For this numerical experiment the minimum direct gaps of 12 crystals that contain nitrogen were calculated with HSE06, using the unnamed plane-wave code, and the results are collected in the following table. The crystal structures were taken from an earlier relaxation with r2SCAN. The mean atomic mass listed for each crystal follows from its formula alone and does not come from the calculations.

| crystal | minimum direct gap (eV) | mean atomic mass (u) |
|---|---|---|
| Zr3Ge3N8 (R-3m) | 2.66 | 43.12 |
| Ca2TaN3 (C2/m) | 2.37 | 50.52 |
| Sc2AlN3 (Immm) | 2.88 | 26.49 |
| Zr3N2O3 (Cmcm) | 4.21 | 43.71 |
| AlN (wurtzite) | 5.60 | 20.49 |
| MgTiN2 (P3m1) | 2.99 | 25.05 |
| Y2Sc2Ga2InN7 (Imm2) | 2.29 | 44.29 |
| Hf2SiN4 (P-3m1) | 0.31 | 63.01 |
| SiGe5N8 (R-3m) | 3.49 | 35.95 |
| YIn4N5 (I4/mmm) | 1.16 | 61.82 |
| Sc3AlN4 (C2/m) | 1.36 | 27.23 |
| AlCdNO (Pmc2_1) | 2.73 | 42.35 |

At the upper end of the minimum direct gap values stands AlN with 5.60 eV, and at the lower end stands Hf2SiN4 with 0.31 eV. The mean atomic mass and the minimum direct gap broadly move in opposite directions, so that crystals whose mean atomic mass is higher usually have a smaller minimum direct gap. An exception to the trend appears when Zr3N2O3 is compared with Sc3AlN4. The mean atomic mass of Zr3N2O3, 43.71 u, is higher than that of Sc3AlN4, 27.23 u, and still its minimum direct gap is larger, 4.21 eV against 1.36 eV. Another exception is found when SiGe5N8 is compared with Sc2AlN3. With 35.95 u against 26.49 u, SiGe5N8 has the higher mean atomic mass of the two, yet its minimum direct gap is larger, namely 3.49 eV as opposed to 2.88 eV for Sc2AlN3.